**Work function and density of states near the Fermi level of films with (0001) faces**

For this exercise I calculated the work function and density of states near the Fermi level of 9 films with (0001) faces with PBE, running GPAW, and collected the results in the table below. Before these calculations, I relaxed the crystal structures with a different method, PBEsol.

```
crystal,crystal structure,film,work function (eV),DOS within 0.2 eV of the Fermi level (states/eV per atom)
Sc(0001),hcp,7.6 Å,3.50,2.583
Ti(0001),P6/mmm,10.3 Å,3.64,1.317
Ru(0001),hcp,12.7 Å,5.01,1.003
Co(0001),P6_3/mmc,9.9 Å,5.01,0.926
TaW2Mo4(0001),–,"13 Å, Ta at the surface",3.62,0.789
VSi2(0001),P6_222,4.2 Å,4.28,0.776
Pb(0001),hcp,14.6 Å,3.63,0.654
TaGe2(0001),P6_222,4.5 Å,4.33,0.543
Mg(0001),hcp,20.6 Å,3.73,0.414
```

Among these crystals, knowing the density of states near the Fermi level tells me little about the work function.